This table collects calculated values of Poisson's ratio, bulk modulus and transverse speed of sound for 18 crystals that contain arsenic. The calculations used PBEsol as implemented in VASP. Unlike the other columns, the mean atomic mass requires no calculation beyond the formula.

```
crystal      structure  Poisson's ratio  mean atomic mass (u)  bulk modulus (GPa)  transverse speed of sound (km/s)
Al3InAs4            Pm           0.2820                 61.93                  68                               2.8
CsZn4AsN2       P4/mmm           0.3063                 62.17                  58                               2.1
Ca2AsH          P4/mmm           0.2106                 39.02                  46                               3.3
K4CdAs2           R-3m           0.2894                 59.81                  16                               1.7
AlAgAs2P2           C2           0.2945                 57.77                  58                               2.4
CdAs2O6          P-31m           0.3067                 39.81                 145                               3.3
PbSbAsO6          P312           0.3045                 55.54                 112                               2.7
LaRu2As2        I4/mmm           0.2723                 98.18                 116                               2.6
YAsO4           I4_1/a           0.2977                 37.97                 156                               3.7
Al5SbAs3P           Cm           0.2713                 51.24                  70                               3.2
Al2In3As3P2         Cm           0.2839                 68.51                  67                               2.7
Li4Mg4Bi3As      P-43m           0.2202                 68.90                  37                               2.3
Ga3As2P           Imm2           0.2414                 65.00                  74                               3.1
RbGe2AsBr2       P-6m2           0.3045                 77.58                  36                               1.9
Ga3BAs4          P-43m           0.2349                 64.96                  81                               3.1
AlGa2In2As5        R3m           0.2800                 77.07                  63                               2.5
As3N5             Imm2           0.2266                 36.85                  91                               3.4
Al4GaAsP4           Cm           0.2691                 37.65                  83                               3.9
```

Of all crystals in the table, Al4GaAsP4 has the highest transverse speed of sound, at 3.9 km/s. The lowest transverse speed of sound belongs to K4CdAs2, at 1.7 km/s. As a rule, a higher mean atomic mass goes with a lower transverse speed of sound, though the rule need not hold for every pair. Compare LaRu2As2 with K4CdAs2. The mean atomic mass is 98.18 u for LaRu2As2 and 59.81 u for K4CdAs2. The transverse speed of sound, however, is 2.6 km/s for LaRu2As2 and 1.7 km/s for K4CdAs2, so it is higher for LaRu2As2.